Computed mean nearest-neighbour distance and minimum direct gap for crystals that contain tin

Listed below are the mean nearest-neighbour distance and minimum direct gap of 7 crystals that contain tin, as calculated with r2SCAN-L using VASP 6.6.1. The mean atomic mass is not a calculated quantity. It follows directly from the chemical formula.

```
crystal                    mean atomic mass (u)  mean nearest-neighbour distance (Å)  minimum direct gap (eV)
Si3SnO8 (Cmmm)                             27.6                               1.8074                    3.760
CaSnF6 (Fm-3m)                             34.1                               2.0122                    5.959
SiGeSn2O8 (I-4m2)                          38.8                               1.7600                    1.964
SnO2 (rutile)                              50.2                               2.0688                    1.238
SrSnO3 (R-3c)                              50.9                               2.1560                    2.271
SrSnO3 (cubic perovskite)                  50.9                               2.2066                    2.484
ZnSnAsP (R3m)                              72.5                               2.4695                    0.186
```

Of the crystals listed, ZnSnAsP has the largest mean nearest-neighbour distance (2.4695 Å) and SiGeSn2O8 the smallest mean nearest-neighbour distance (1.7600 Å). In general, a higher mean atomic mass is accompanied by a larger mean nearest-neighbour distance. Counter to this tendency, the mean nearest-neighbour distance of SiGeSn2O8 (1.7600 Å) is smaller than that of Si3SnO8 (1.8074 Å), even though the mean atomic mass of SiGeSn2O8 is higher (38.8 u vs 27.6 u).